**Elemental crystals: calculated volume per atom and Young's modulus**

Below are 7 elemental crystals with their volume per atom and Young's modulus, as calculated using the unnamed plane-wave code with rVV10.

```
crystal,structure,volume per atom (Å³),Young's modulus (GPa)
Ac,fcc,45.91,35.87
La,fcc,37.25,38.41
Te,P3_121,35.54,40.81
Y,fcc,32.20,59.19
Se,P3_121,26.77,37.49
Sc,fcc,24.29,61.75
C,diamond,5.76,1092.96
```

Where volume per atom is larger, Young's modulus is usually lower. Against the tendency, Te shows a larger volume per atom than Se (35.54 Å³ vs. 26.77 Å³), while its Young's modulus is higher (40.81 GPa vs. 37.49 GPa).